Listed below are 7 elemental crystals together with their linear thermal expansion coefficient at 300 K, density of states near the Fermi level, mean nearest-neighbour distance and elastic constant C12. These values were obtained from PBE calculations in VASP 6.6.1.

<table>
<tr><th>crystal</th><th>linear thermal expansion at 300 K (×10⁻⁶/K)</th><th>DOS within 0.2 eV of the Fermi level (states/eV per atom)</th><th>mean nearest-neighbour distance (Å)</th><th>C12 (GPa)</th></tr>
<tr><td>Li (fcc)</td><td>38.4</td><td>0.499</td><td>3.053</td><td>12.9</td></tr>
<tr><td>Li (hcp)</td><td>36.9</td><td>0.490</td><td>3.052</td><td>16.2</td></tr>
<tr><td>Ge (diamond)</td><td>7.4</td><td>0.030</td><td>2.493</td><td>37.5</td></tr>
<tr><td>Cu (fcc)</td><td>16.4</td><td>0.304</td><td>2.568</td><td>122.0</td></tr>
<tr><td>Au (fcc)</td><td>18.6</td><td>0.293</td><td>2.939</td><td>132.9</td></tr>
<tr><td>Pd (fcc)</td><td>12.3</td><td>2.249</td><td>2.787</td><td>152.1</td></tr>
<tr><td>Os (hcp)</td><td>5.1</td><td>0.602</td><td>2.693</td><td>231.4</td></tr>
</table>

The data indicate that linear thermal expansion coefficient at 300 K and mean nearest-neighbour distance tend to increase together. A larger linear thermal expansion coefficient at 300 K is mostly accompanied by a larger mean nearest-neighbour distance. The tendency is not followed by Ge and Os. Here Ge has the larger linear thermal expansion coefficient at 300 K, 7.4 ×10⁻⁶/K compared with 5.1 ×10⁻⁶/K, while its mean nearest-neighbour distance of 2.493 Å is smaller than the value of 2.693 Å for Os. The linear thermal expansion coefficient at 300 K ranges from 5.1 ×10⁻⁶/K for Os to 38.4 ×10⁻⁶/K for Li (fcc).